## Calculated minimum direct gaps of crystals that contain titanium

For 13 crystals that contain titanium, the minimum direct gaps listed here come from calculations with HSE06, carried out in VASP 6.6.1. The crystal structures used here had previously been brought to equilibrium with LDA. The mean atomic mass does not come from the calculations at all but simply from the composition in the formula.

\begin{tabular}{lrrr}
\hline
crystal & structure & mean atomic mass (u) & minimum direct gap (eV) \\
\hline
Mg2TiGeO6 & R3 & 26.5 & 5.14 \\
TiO2 & I4\_1/amd & 26.6 & 3.97 \\
TiO2 & rutile & 26.6 & 3.38 \\
ZrTi3O8 & P2/m & 30.2 & 3.67 \\
Ca2ZrTiS2O4 & I4mm & 34.7 & 3.58 \\
HfTi3O8 & P2/m & 37.5 & 3.67 \\
BaTiO3 & R3m & 46.6 & 3.84 \\
HfTiO4 & Cmmm & 48.4 & 3.90 \\
Sr2HfTiO6 & Amm2 & 49.8 & 4.44 \\
SrTiSnPbO6 & I-4 & 55.7 & 4.49 \\
PbTiO3 & P4mm & 60.6 & 3.18 \\
ZrTiPb2O6 & R3m & 64.9 & 4.23 \\
ZrTiPb2S2O4 & I4mm & 68.2 & 2.66 \\
\hline
\end{tabular}

Of all the crystals listed, Mg2TiGeO6 has the largest minimum direct gap, namely 5.14 eV, and ZrTiPb2S2O4 the smallest, namely 2.66 eV. In this set of crystals, the mean atomic mass does not appear to depend in any clear way on the minimum direct gap. Close as TiO2 (I4_1/amd) and HfTiO4 are in minimum direct gap (3.97 eV and 3.90 eV), they stand well apart in mean atomic mass: 26.6 u for TiO2 (I4_1/amd), 48.4 u for HfTiO4.